Using Quantum ESPRESSO 7.5 with r2SCAN, densities of states near the Fermi level were computed for 12 crystals of space group P4/mmm, and these values make up the table below. Before these calculations, all structures were relaxed with a different method, PBE. Mean atomic masses need no calculation of this kind, since they follow from the formula.

| crystal | mean atomic mass (u) | DOS within 0.2 eV of the Fermi level (states/eV per atom) |
|---|---|---|
| CoNi2Pd | 70.7 | 0.927 |
| CoNiSi2 | 43.4 | 0.516 |
| MnFePt6 | 160.2 | 0.538 |
| TiPdSi2 | 52.6 | 0.465 |
| Sr2TiRuO6 | 42.0 | 0.376 |
| FeSi2 | 37.3 | 0.356 |
| ZrRu2W | 119.3 | 0.916 |
| Zn2Al3Ni5 | 50.5 | 0.474 |
| TiPtSi2 | 74.8 | 0.560 |
| TiNb3Ru4 | 91.4 | 1.063 |
| TiNiSi2 | 40.7 | 0.437 |
| TiIrSi2 | 74.1 | 0.461 |

The density of states near the Fermi level ranges from 0.356 states/eV per atom for FeSi2 up to 1.063 states/eV per atom for TiNb3Ru4. Density of states near the Fermi level and mean atomic mass tend to move together here, a higher density of states near the Fermi level mostly coming with a higher mean atomic mass.

CoNi2Pd runs against this trend. Its density of states near the Fermi level is higher than that of MnFePt6 (0.927 states/eV per atom against 0.538 states/eV per atom), yet its mean atomic mass is lower (70.7 u against 160.2 u). Turning to CoNiSi2 and TiIrSi2, we meet another exception. The density of states near the Fermi level is higher for CoNiSi2 (0.516 states/eV per atom) than for TiIrSi2 (0.461 states/eV per atom), yet the mean atomic mass of CoNiSi2 is lower, at 43.4 u compared with 74.1 u for TiIrSi2. Going down a group for a single element gives the series TiNiSi2 0.437 states/eV per atom, TiPdSi2 0.465 states/eV per atom, TiPtSi2 0.560 states/eV per atom, along which the density of states near the Fermi level increases at every step.